### Comparing crystals of space group Im-3m by density, Poisson's ratio and elastic constant C11

The table below lists the density, Poisson's ratio and elastic constant C11 of 8 crystals of space group Im-3m. All values were calculated with PBEsol in VASP.

| crystal | density (g/cm³) | Poisson's ratio | C11 (GPa) |
|---|---|---|---|
| Nb7Au | 10.194 | 0.33 | 290.6 |
| TiAl3Ni4 | 6.236 | 0.30 | 233.0 |
| Al3Ni4Sn | 7.133 | 0.32 | 212.3 |
| Al3InNi4 | 7.084 | 0.32 | 204.5 |
| Sc4Al3Ru | 4.168 | 0.25 | 136.1 |
| Cs3RbF4 | 5.229 | 0.34 | 82.6 |
| Cs3RbCl4 | 3.960 | 0.26 | 38.8 |
| Cs3RbBr4 | 4.464 | 0.25 | 32.2 |

Across most of the table, the crystals with a higher density are also the ones with a higher elastic constant C11. TiAl3Ni4 and Al3Ni4Sn are one counterexample. The density of Al3Ni4Sn (7.133 g/cm³) is higher than that of TiAl3Ni4 (6.236 g/cm³), but the elastic constant C11 of Al3Ni4Sn (212.3 GPa) is lower than that of TiAl3Ni4 (233.0 GPa). If only the 3 crystals that contain rubidium are considered, the mean density is 4.551 g/cm³. The remaining crystals give a mean of 6.963 g/cm³. The series Cs3RbF4 5.229 g/cm³, Cs3RbCl4 3.960 g/cm³, Cs3RbBr4 4.464 g/cm³ differs only in one element, taken further down the same group each time. Along it, the density does not change in one direction throughout.